## Crystals of space group P6_3mc, band gaps from calculation

The table lists the calculated band gaps of 6 crystals of space group P6_3mc, obtained with PBE in FLEUR MaX-R8.1. The crystal structures were relaxed beforehand with LDA. Unlike the other quantities, the mean atomic mass is taken from the formula rather than calculated.

```
crystal,mean atomic mass (u),band gap (eV)
TaSiC2,58,0.000
TaGeC2,69,0.000
HfC,95,0.000
TiSiC2,25,0.969
SiC,20,2.228
MgS,28,3.624
```

In most cases the band gap is smaller where the mean atomic mass is higher. Although the mean atomic mass of MgS is higher than that of TiSiC2 (28 u against 25 u), its band gap is larger (3.624 eV against 0.969 eV).